The table below lists the minimum direct gap and lattice parameter a of 12 crystals with the rutile structure, all calculated with r2SCAN in GPAW 26.7.0.

| crystal | minimum direct gap (eV) | a (Å) |
|---|---|---|
| MgCl2 | 5.6 | 5.937 |
| CaC2 | 2.8 | 4.402 |
| BaH2 | 2.2 | 5.871 |
| CaBr2 | 5.0 | 6.811 |
| BeF2 | 10.1 | 4.221 |
| PbCl2 | 3.5 | 6.737 |
| FeF2 | 1.2 | 4.676 |
| CaCl2 | 5.9 | 6.396 |
| CdF2 | 3.5 | 5.104 |
| CdH2 | 2.2 | 4.715 |
| CaH2 | 3.3 | 5.071 |
| MgH2 | 5.3 | 4.486 |

The lattice parameter a ranges from 4.221 Å for BeF2 to 6.811 Å for CaBr2. For these crystals, the minimum direct gap and the lattice parameter a appear to be unrelated.